All entries in the table below, the formation energy, lattice parameter a and density of 11 crystals with the antifluorite structure, are results of calculations with MACE-MPA-0 performed in MACE.

| crystal | formation energy (eV/atom) | a (Å) | density (g/cm³) |
|---|---|---|---|
| Mg2Bi | −0.050 | 7.1452 | 4.690 |
| Mg2Si | −0.112 | 6.3430 | 1.996 |
| Mg2Ni | 0.041 | 6.1712 | 3.033 |
| Zn2Ge | 0.059 | 6.0350 | 6.146 |
| Pd2Si | −0.631 | 5.7323 | 8.496 |
| V2Ni | 0.446 | 5.5957 | 6.087 |
| Ru2P | −0.326 | 5.5578 | 9.019 |
| Ir2P | −0.412 | 5.5499 | 16.141 |
| Rh2P | −0.798 | 5.5220 | 9.341 |
| Ir2B | −0.015 | 5.3049 | 17.585 |
| Co2P | −0.558 | 5.1451 | 7.259 |

The lattice parameter a is largest for Mg2Bi (7.1452 Å) and smallest for Co2P (5.1451 Å). On the whole, the density is lower in crystals whose lattice parameter a is larger, although not in every case. A counterexample is provided by Ir2P and Co2P. With a lattice parameter a of 5.5499 Å, Ir2P lies above Co2P at 5.1451 Å, but its density, at 16.141 g/cm³, is higher than the 7.259 g/cm³ found for Co2P. Averaged over the 3 crystals that contain magnesium, the lattice parameter a is 6.5531 Å, compared with 5.5553 Å for the remaining ones. In the series Co2P 5.1451 Å, Rh2P 5.5220 Å, Ir2P 5.5499 Å, only one element changes, moving down a group of the periodic table, and the lattice parameter a rises at every step. Although Ir2P and Rh2P share nearly the same lattice parameter a (5.5499 Å versus 5.5220 Å), they differ clearly in density, at 16.141 g/cm³ and 9.341 g/cm³.